## Data memo: densities of crystals of two elements

Calculations with PW91 in ABINIT 10.8.3 gave the densities shown below for 9 crystals of two elements. The mean atomic mass is given for reference. It comes from the formula, not from the calculations.

```
crystal              density (g/cm³)  mean atomic mass (u)
TiTe2 (CdI2 type)              6.036                101.02
InTe (CsCl type)               6.879                121.21
TiP (zinc blende)              3.062                 39.42
CaSi2 (R-3m)                   2.373                 32.08
Li2S (antifluorite)            1.657                 15.31
GaAs (Pmm2)                    6.038                 72.32
SiC (wurtzite)                 3.180                 20.05
WSi2 (I4/mmm)                  9.676                 80.00
TiAl3 (I4/mmm)                 3.351                 32.20
```

Sorting by mean atomic mass shows a tendency: a higher mean atomic mass is usually paired with a higher density. Compare TiTe2 and GaAs. The mean atomic mass is 101.02 u for TiTe2 and 72.32 u for GaAs, and the density is 6.036 g/cm³ for TiTe2 and 6.038 g/cm³ for GaAs. The crystal with the higher mean atomic mass thus has the lower density, against the tendency. Dividing the mean atomic mass in u by the volume per atom in Å³ and multiplying by 1.6605 yields the density in g/cm³. WSi2 has the highest density in the table, 9.676 g/cm³, and Li2S the lowest, 1.657 g/cm³.